**Calculated values of maximum zone-centre phonon frequency without LO shift and Young's modulus for crystals that contain barium**

Calculations with PBE in VASP yield the maximum zone-centre phonon frequency without LO shift and Young's modulus for 8 crystals that contain barium. These values make up the table.

| crystal | structure | max. phonon at Γ, no LO shift (cm⁻¹) | Young's modulus (GPa) |
|---|---|---|---|
| Ba2SrHf3O9 | P4/mmm | 756.90 | 250 |
| BaCaHf2O6 | Pmm2 | 752.59 | 192 |
| BaNaTiBiO6 | F-43m | 721.81 | 188 |
| Ba2TiPbO6 | Amm2 | 655.22 | 141 |
| BaCd3S4 | Pm-3m | 319.71 | 59 |
| BaSrSO | R3m | 298.20 | 58 |
| BaLiGaF6 | P312 | 503.32 | 58 |
| BaS2 | C2/c | 451.34 | 37 |

Of all crystals in the table, Ba2SrHf3O9 has the highest maximum zone-centre phonon frequency without LO shift, at 756.90 cm⁻¹. The lowest maximum zone-centre phonon frequency without LO shift belongs to BaSrSO, at 298.20 cm⁻¹. As a rule, a higher maximum zone-centre phonon frequency without LO shift goes with a higher Young's modulus, though the rule need not hold for every pair. BaLiGaF6 and BaCd3S4 form an exception. The maximum zone-centre phonon frequency without LO shift of BaLiGaF6 (503.32 cm⁻¹) is higher than that of BaCd3S4 (319.71 cm⁻¹). Even so, the Young's modulus of BaLiGaF6 (58 GPa) is lower than that of BaCd3S4 (59 GPa). These calculations say nothing about whether every crystal listed can be made. A few exist only on paper.